**Band gap, volume per atom and density of crystals that contain sulfur, calculated**

This memo covers 7 crystals that contain sulfur. For each, band gap, volume per atom and density were calculated with PBE+D2, using ABINIT 10.8.3.

| crystal | band gap (eV) | volume per atom (Å³) | density (g/cm³) |
|---|---|---|---|
| BeS (wurtzite) | 3.65 | 14.27 | 2.390 |
| Li2S (antifluorite) | 3.39 | 15.45 | 1.646 |
| Mo2TeSeS2 (P3m1) | 0.19 | 20.42 | 6.270 |
| CaS (rock salt) | 2.35 | 22.89 | 2.616 |
| Li3NbS4 (P-43m) | 2.76 | 26.78 | 1.876 |
| Li3NbTe2S2 (Cmm2) | 1.70 | 29.47 | 3.050 |
| Rb2S (antifluorite) | 2.08 | 37.90 | 2.965 |

The trend is negative. Crystals whose band gap is larger usually show a lower density. BeS and Li2S do not fit. With 3.65 eV against 3.39 eV, BeS has the larger band gap. Its density, 2.390 g/cm³, is nonetheless higher than that of Li2S, 1.646 g/cm³. The band gap of BeS is the largest in the set (3.65 eV). The band gap of Mo2TeSeS2 is the smallest (0.19 eV).